## Results on mean nearest-neighbour distance, lattice parameter c and lattice parameter b for crystals of space group Pmc2_1 that contain boron

For 9 crystals of space group Pmc2_1 that contain boron, the mean nearest-neighbour distance, lattice parameter c and lattice parameter b have been calculated with PET-OMat-S, using UPET 0.3.1. The results are collected in the table below.

| crystal | mean nearest-neighbour distance (Å) | c (Å) | b (Å) |
|---|---|---|---|
| AlBPN | 1.781 | 5.018 | 5.7565 |
| AlBP2 | 2.092 | 5.855 | 6.2710 |
| FeCoB2 | 1.964 | 5.278 | 3.9448 |
| CoNiB2 | 1.959 | 5.306 | 3.9227 |
| Fe2CoNiB4 | 1.963 | 7.310 | 5.7794 |
| CrFeB2 | 1.964 | 5.480 | 4.1174 |
| FePtB2 | 1.989 | 5.805 | 4.1456 |
| AlBN2 | 1.664 | 4.578 | 5.0283 |
| FeNiB2 | 1.963 | 5.364 | 3.9434 |

The table shows a tendency for mean nearest-neighbour distance and lattice parameter c to increase together, though not without exceptions. FeCoB2 and Fe2CoNiB4 form an exception: the larger mean nearest-neighbour distance belongs to FeCoB2 (1.964 Å, compared with 1.963 Å), whereas its lattice parameter c (5.278 Å) is smaller than that of Fe2CoNiB4 (7.310 Å). FeCoB2 and Fe2CoNiB4 have nearly the same mean nearest-neighbour distance (1.964 Å and 1.963 Å) but clearly different values of lattice parameter c (5.278 Å and 7.310 Å).